Below are 10 crystals that contain barium. For each one the table gives the density, formation energy, maximum zone-centre phonon frequency without LO shift and elastic constant C44, as calculated with MACE-MPA-0 in MACE 0.3.16.

| crystal | structure | density (g/cm³) | formation energy (eV/atom) | max. phonon at Γ, no LO shift (cm⁻¹) | C44 (GPa) |
|---|---|---|---|---|---|
| BaCuRuAs2 | I-4m2 | 6.977 | −0.497 | 188.8 | 35.6 |
| Ba4PbO5 | I4/m | 6.561 | −2.304 | 275.9 | 31.5 |
| Ba2TaIrO6 | P4/mmm | 8.782 | −2.443 | 638.8 | 72.0 |
| Ba2NbBiO6 | P4/mmm | 6.818 | −2.474 | 671.7 | 30.9 |
| BaSi3GeO9 | P-6c2 | 3.891 | −2.805 | 1063.1 | 60.4 |
| BaHfSO2 | P4/mmm | 6.893 | −2.847 | 357.8 | 34.3 |
| Ba2TiSiO6 | Fm-3m | 6.149 | −2.956 | 656.0 | 163.9 |
| Ba3Hf2TaO9 | P4/mmm | 8.268 | −3.357 | 659.8 | 78.2 |
| Ba2SrZr3O9 | P4/mmm | 5.679 | −3.371 | 775.4 | 73.4 |
| Ba2ZrHfO6 | P4/mmm | 7.020 | −3.453 | 723.7 | 82.8 |

For elastic constant C44, the extremes are Ba2TiSiO6 (163.9 GPa), with the highest value, and Ba2NbBiO6 (30.9 GPa), with the lowest value. On the whole, elastic constant C44 and formation energy pull in opposite directions here: where the elastic constant C44 is higher, the formation energy is usually lower. Exceptions exist. For BaCuRuAs2, the elastic constant C44 is 35.6 GPa and the formation energy −0.497 eV/atom, for Ba2NbBiO6 they are 30.9 GPa and −2.474 eV/atom, so the elastic constant C44 of BaCuRuAs2 is higher while its formation energy is higher.